**The mean nearest-neighbour distance, ionisation energy and electron affinity of films with (100) faces**

This table covers 14 films with (100) faces. Their mean nearest-neighbour distance, ionisation energy and electron affinity were obtained from calculations with r2SCAN in the unnamed code.

```
crystal,crystal structure,film,mean nearest-neighbour distance (Å),ionisation energy (eV),electron affinity (eV)
SiGeO4(100),Cmmm,6.1 Å,1.7354,8.6,4.459
SnSiO4(100),P-42_1m,11.3 Å,1.7610,7.7,4.939
ZnO(100),P4_2/mnm,8.3 Å,1.8864,5.7,4.139
Ta2O5(100),Cmmm,7.7 Å,1.8927,6.8,3.623
ZrTiO4(100),Pmma,5.8 Å,1.9175,6.7,4.053
LaTaO4(100),I-4m2,6.0 Å,1.9953,5.4,3.112
HfO2(100),P4_2/nmc,8.8 Å,2.0502,5.3,1.577
Cu2SiS3(100),Cmc2_1,10.8 Å,2.1581,5.3,3.423
Cu2GeS3(100),Imm2,5.6 Å,2.2119,5.2,5.063
Pb3O4(100),Pbam,10.2 Å,2.2164,6.3,4.637
Y2O3(100),–,"11 Å, O at the surface",2.2196,5.4,1.332
Ga3As2P(100),I-4m2,6.0 Å,2.3949,5.3,4.822
Mg2ZnSe2S(100),Cmc2_1,18.5 Å,2.4262,6.3,3.095
GaAlAs2(100),Pmn2_1,12.2 Å,2.4366,5.4,4.098
```

The electron affinity does not follow the mean nearest-neighbour distance in any evident manner here.